Here are formation energy, mean nearest-neighbour distance and band gap for 12 crystals that contain zinc. The calculations used SOGGA and were carried out in VASP. The mean atomic mass follows directly from the formula of each crystal.

```
crystal,structure,formation energy (eV/atom),mean nearest-neighbour distance (Å),mean atomic mass (u),band gap (eV)
ZnTe,rock salt,-0.1502,2.812,96,0.0
ZnTe,P6_422,-0.2416,2.649,96,0.5
ZnTe,wurtzite,-0.3450,2.616,96,1.4
ZnTe,zinc blende,-0.3505,2.617,96,1.3
Zr4Ti4ZnAg3,I4mm,-0.0790,2.803,79,0.0
Cu2ZnSnSe4,I-4,-0.3381,2.410,78,0.0
ZnCu2GeSe4,I-42m,-0.3074,2.378,73,0.0
Mg2Zn3TeSe4,R3m,-0.7043,2.487,69,0.5
Zn2CdSeS2,I-4m2,-0.6468,2.378,64,1.3
MgZn3SeS3,R3m,-0.8546,2.352,49,2.0
Zn2BeSeS2,I-4m2,-0.7632,2.245,47,2.4
ZnCuO2,P3m1,-0.8776,1.937,40,0.0
```

The formation energy ranges from -0.8776 eV/atom for ZnCuO2 to -0.0790 eV/atom for Zr4Ti4ZnAg3. The mean nearest-neighbour distances mostly follow the formation energies. A crystal with a higher formation energy usually has a larger mean nearest-neighbour distance. Compare ZnCu2GeSe4 with ZnTe (zinc blende). The formation energy of ZnCu2GeSe4, -0.3074 eV/atom, is higher than the -0.3505 eV/atom of ZnTe (zinc blende). The mean nearest-neighbour distance of ZnCu2GeSe4, 2.378 Å, is smaller than the 2.617 Å of ZnTe (zinc blende). This goes against the tendency. The 3 crystals that contain sulfur have a mean formation energy of -0.7549 eV/atom. The others have a mean of -0.3771 eV/atom.